Values of band gaps for 13 crystals that contain oxygen. They were calculated in VASP with LAK. Relaxation of the structures was done earlier, with r2SCAN. Unlike the other columns, the mean atomic mass is derived from the formula.

| crystal | structure | mean atomic mass (u) | band gap (eV) |
|---|---|---|---|
| Ti3NbO8 | C2/m | 30 | 0.00 |
| NbVO4 | C2/c | 35 | 0.36 |
| HfSiO4 | P4/mmm | 45 | 0.82 |
| CeZnCuO4 | I4mm | 48 | 0.00 |
| Ba2MnCoO6 | P-3m1 | 48 | 0.00 |
| InSnO4 | I-4m2 | 50 | 0.00 |
| BaCaSn2O6 | P4/mmm | 51 | 2.42 |
| La3AlO6 | Amm2 | 54 | 3.60 |
| WSnO5 | Pmm2 | 55 | 0.57 |
| Ta4Nb2O15 | Cm | 55 | 3.32 |
| Ta3NbO10 | Pm | 57 | 3.46 |
| Ba2SrSn3O9 | P-3m1 | 57 | 2.25 |
| Ta2O5 | Cmmm | 63 | 2.89 |

Similar mean atomic mass does not mean similar band gap here. La3AlO6 and WSnO5 have 54 u and 55 u, but 3.60 eV and 0.57 eV. Mean atomic mass and band gap tend to rise together. Where the mean atomic mass is higher, the band gap is mostly larger.

An example that breaks the trend is Ba2SrSn3O9, whose mean atomic mass of 57 u is higher than the 54 u of La3AlO6, but whose band gap of 2.25 eV is smaller than the 3.60 eV of La3AlO6. Mean band gap: 3.22 eV for the 3 crystals that contain tantalum, 1.00 eV for the rest.